### Table of minimum direct gap and effective hole mass for crystals of four elements

Below are PBE+D3(BJ) values of minimum direct gap and effective hole mass for 12 crystals of four elements, all calculated with CP2K. The structures had been relaxed with PBEsol before these calculations.

| crystal | structure | minimum direct gap (eV) | hole mass (mₑ) |
|---|---|---|---|
| KLaC2O6 | Pmn2_1 | 4.05 | 2.2 |
| Mg2SiGeO6 | R3 | 4.75 | 2.1 |
| Si6GeSnO16 | C2 | 3.99 | 2.9 |
| Mg2ZnCdO4 | Pmm2 | 2.10 | 1.3 |
| Ag2HIO | Pnma | 1.49 | 1.5 |
| MgPb2SeS2 | Imm2 | 1.08 | 0.3 |
| ZnGaTlO4 | R3m | 0.43 | 0.6 |
| MgZnCdS3 | P3m1 | 1.79 | 0.5 |
| MgZn2CdO4 | Cm | 0.89 | 0.6 |
| Zn3Cd2HgS6 | P3m1 | 0.77 | 0.4 |
| AgBi2S3Br | P2_1/m | 1.32 | 0.6 |
| NaP2HO6 | R32 | 1.86 | 2.3 |

A larger minimum direct gap mostly goes with a larger effective hole mass, though not in every case. The trend does not hold for MgPb2SeS2 and ZnGaTlO4, among others: MgPb2SeS2 has the larger minimum direct gap of the two (1.08 eV against 0.43 eV) but a smaller effective hole mass (0.3 mₑ against 0.6 mₑ). The largest effective hole mass in the table belongs to Si6GeSnO16 (2.9 mₑ), the smallest effective hole mass to MgPb2SeS2 (0.3 mₑ). Averaged over the 4 crystals that contain sulfur, the effective hole mass is 0.5 mₑ, against 1.7 mₑ for the rest. The calculations say nothing about whether every one of these crystals can be made. Some are purely hypothetical.